### Computed density and volume per atom in crystals that contain arsenic

For this exercise I calculated the density and volume per atom of 13 crystals that contain arsenic with PBE, running VASP, and collected the results in the table below. Only the mean atomic mass is not a calculated result here. The formula determines it.

```
crystal            density (g/cm³)  mean atomic mass (u)  volume per atom (Å³)
Al3As (P6_3/mmc)               3.7                  39.0                  17.6
TiAs3 (P6_3/mmc)               6.0                  68.2                  19.0
TaAs (wurtzite)               10.3                 127.9                  20.6
AlAs3 (P6_3)                   4.9                  62.9                  21.2
InAs3 (P4/mmm)                 6.6                  84.9                  21.3
Ga5As2P3 (I-4m2)               4.5                  59.1                  22.0
Al2GaAs3 (P3m1)                4.1                  58.1                  23.6
AlGa5As6 (P3m1)                4.8                  68.8                  23.7
PbAs (P4/mmm)                  9.0                 141.1                  26.1
Sc2As3Se3 (Cmmm)               4.2                  68.9                  27.0
Si3As (ReO3 type)              2.3                  39.8                  29.0
Si3As2 (Pmmm)                  2.3                  46.8                  33.3
CsAgAs (P-6m2)                 5.2                 105.2                  33.8
```

On the whole, density rises with mean atomic mass in this table, though not in every case. Not every pair fits. The density of Sc2As3Se3 is lower than that of AlAs3 (4.2 g/cm³ against 4.9 g/cm³), although the mean atomic mass of Sc2As3Se3 is higher (68.9 u against 62.9 u). The atoms in Sc2As3Se3 are heavier than those in AlAs3, yet Sc2As3Se3 is less dense. The larger volume per atom accounts for this: 27.0 Å³ against 21.2 Å³, and density is simply mean atomic mass over volume per atom.